For this exercise, 6 crystals of two elements were calculated with optB88-vdW in SIESTA, and the table gives their formation energy, density and density of states near the Fermi level. No calculation is needed for the mean atomic mass, which is determined by the formula alone.

| crystal | structure | formation energy (eV/atom) | density (g/cm³) | mean atomic mass (u) | DOS within 0.2 eV of the Fermi level (states/eV per atom) |
|---|---|---|---|---|---|
| RhRu2 | C2/c | 0.002 | 12.09 | 101.68 | 0.94 |
| IrTe2 | CdI2 type | -0.071 | 9.47 | 149.14 | 0.67 |
| InSb | P4/mmm | 0.087 | 6.71 | 118.29 | 0.54 |
| In3Ge2 | R-3m | 0.175 | 6.40 | 97.94 | 0.47 |
| SrZn5 | P6/mmm | -0.272 | 6.30 | 69.09 | 0.40 |
| InAg2 | P6_3/mmc | 0.025 | 9.22 | 110.19 | 0.27 |

On the whole, a higher density goes with a higher density of states near the Fermi level in this table. Check InAg2 and In3Ge2 for yourself. InAg2 has the higher density (9.22 g/cm³, against 6.40 g/cm³ for In3Ge2), yet its density of states near the Fermi level (0.27 states/eV per atom) is lower than that of In3Ge2 (0.47 states/eV per atom).